### Calculated volumes per atom for crystals that contain oxygen

Calculated values only: volumes per atom of 11 crystals that contain oxygen, obtained with SevenNet 0.13.0 at the SevenNet-l3i5 level. The column for mean atomic mass is taken from the formula of each crystal.

| crystal | mean atomic mass (u) | volume per atom (Å³) |
|---|---|---|
| InAu3O2 (R-3m) | 123 | 18.13 |
| Ba4Sb2O (I4/mmm) | 116 | 37.52 |
| PbSbO3 (Fm-3m) | 75 | 15.07 |
| NaRePb2O6 (Fm-3m) | 72 | 14.06 |
| Zr3HfO8 (C222) | 48 | 14.69 |
| BaMnO3 (P6_3/mmc) | 48 | 13.47 |
| Sr2ZrMnO6 (P4/mmm) | 42 | 13.43 |
| LiNbZnO4 (P4_322) | 33 | 11.55 |
| MnO2 (P4_2nm) | 29 | 9.73 |
| TiSi2O6 (C2) | 22 | 15.48 |
| NaZnP2HO7 (P-1) | 22 | 11.31 |

Of all entries, Ba4Sb2O has the largest volume per atom (37.52 Å³) and MnO2 the smallest (9.73 Å³). The volume per atom mostly follows the mean atomic mass: the higher the one, the larger the other, with some exceptions. BaMnO3 and TiSi2O6 go against this: BaMnO3 has the higher mean atomic mass (48 u against 22 u), yet its volume per atom is smaller, 13.47 Å³ against 15.48 Å³.